Calculated with SevenNet-0 in SevenNet 0.13.0, the density, Poisson's ratio, longitudinal speed of sound and elastic constant C44 of 6 crystals that contain germanium are set out below.

```
crystal     structure  density (g/cm³)  Poisson's ratio  longitudinal speed of sound (km/s)  C44 (GPa)
SiGeO4            I-4              2.8             0.13                                 4.4      23.29
MgGeO3            R-3              4.8             0.29                                 7.7      69.45
AlInGeSnO6         R3              5.9             0.35                                 5.5      33.16
ZrHfGe2        P4/mmm              8.4             0.37                                 4.2      12.34
Pd3GePb2         R-3m             11.3             0.43                                 3.0       5.85
CoRuSiGe         P4mm              8.7             0.45                                 5.0      10.07
```

The densities and Poisson's ratios broadly rise together: crystals with a higher density mostly show a higher Poisson's ratio. Pd3GePb2 is an exception: its density is higher than that of CoRuSiGe (11.3 g/cm³ against 8.7 g/cm³), yet its Poisson's ratio is lower (0.43 against 0.45).